### Extinction coefficient at 193 nm, extinction coefficient at 589 nm, onset of strong absorption and reflectance at 589 nm for a set of crystals of three elements

Calculations with VASP at the r2SCAN+rVV10 level have now been completed for 14 crystals of three elements, and the table gives their extinction coefficient at 193 nm, extinction coefficient at 589 nm, onset of strong absorption and reflectance at 589 nm.

| crystal | extinction coefficient at 193 nm | extinction coefficient at 589 nm | onset of absorption above 10 per μm (eV) | reflectance at 589 nm (%) |
|---|---|---|---|---|
| PdGeTe3 (C2/m) | 1.95 | 2.526 | 1.33 | 47.75 |
| Mn3WO6 (R-3) | 0.95 | 1.085 | 1.39 | 22.02 |
| Mn3MoO6 (R-3) | 1.15 | 0.582 | 0.59 | 10.36 |
| PdGeO3 (C2/m) | 1.27 | 0.153 | 4.16 | 17.11 |
| BiFeO3 (P4mm) | 1.65 | 0.068 | 2.44 | 26.03 |
| ScFeO3 (P4mm) | 1.56 | 0.023 | 2.60 | 19.81 |
| SiPb5O8 (P-1) | 1.38 | 0.000 | 2.86 | 21.09 |
| KCdF3 (cubic perovskite) | 0.28 | 0.000 | 5.97 | 3.72 |
| SiC2N4 (Pn-3m) | 1.29 | 0.000 | 4.91 | 6.70 |
| GePb5O8 (P-1) | 1.47 | 0.000 | 2.87 | 20.87 |
| SnPb5O8 (P-1) | 1.40 | 0.000 | 3.04 | 18.87 |
| CsCdF3 (cubic perovskite) | 0.17 | 0.000 | 6.27 | 5.34 |
| Ga2TeS2 (I4_1md) | 1.94 | 0.000 | 2.86 | 23.20 |
| RbCdF3 (cubic perovskite) | 0.23 | 0.000 | 6.07 | 4.24 |

For reflectance at 589 nm, the range runs from 3.72 % for KCdF3 up to 47.75 % for PdGeTe3. As a rule, a higher reflectance at 589 nm goes along with a higher extinction coefficient at 193 nm in this table. For Mn3WO6 and SnPb5O8, things go the other way: Mn3WO6 leads in reflectance at 589 nm with 22.02 % against 18.87 %, but its extinction coefficient at 193 nm is lower, at 0.95 compared with 1.40. Taking the 3 crystals that contain cadmium separately, their mean reflectance at 589 nm is 4.43 %, and that of the others 21.26 %.